## Notes on volume per atom and minimum direct gap of crystals that contain titanium

Below are the volume per atom and minimum direct gap for 10 crystals that contain titanium. All values are my own calculations, done with LDA+U in SIESTA 5.4.2.

```
crystal	structure	volume per atom (Å³)	minimum direct gap (eV)
TiSiO4	Cmmm	9.02	1.278
TiO2	I4_1/amd	11.37	2.785
SrTi2SnO6	P4/mmm	11.74	1.942
PbTiO3	cubic perovskite	11.95	1.949
BaSr2Ti3O9	P4/mmm	11.96	2.477
Ca3TiO5	I4/mcm	12.38	2.864
Sr2ZrTiO6	I4/m	12.50	3.060
ZrTi2Pb3O9	P4mm	12.74	2.087
TiSiO4	P6_3mc	20.55	4.243
TiSiO4	F-43m	20.58	4.510
```

Of all entries, TiSiO4 (F-43m) comes out with the largest volume per atom (20.58 Å³). The smallest volume per atom is that of TiSiO4 (Cmmm), at 9.02 Å³. On the whole, the minimum direct gap is larger where the volume per atom is larger. I note PbTiO3 against TiO2 as an exception: the volume per atom is 11.95 Å³ vs. 11.37 Å³, so the volume per atom of PbTiO3 is larger, while its minimum direct gap, 1.949 eV, is smaller than the 2.785 eV I get for TiO2. ZrTi2Pb3O9 and Ca3TiO5 also go against the trend: ZrTi2Pb3O9 has the larger volume per atom (12.74 Å³ against 12.38 Å³), yet its minimum direct gap is smaller, 2.087 eV against 2.864 eV for Ca3TiO5. Mean volume per atom: 16.72 Å³ for the 3 crystals that contain silicon, 12.09 Å³ for the others.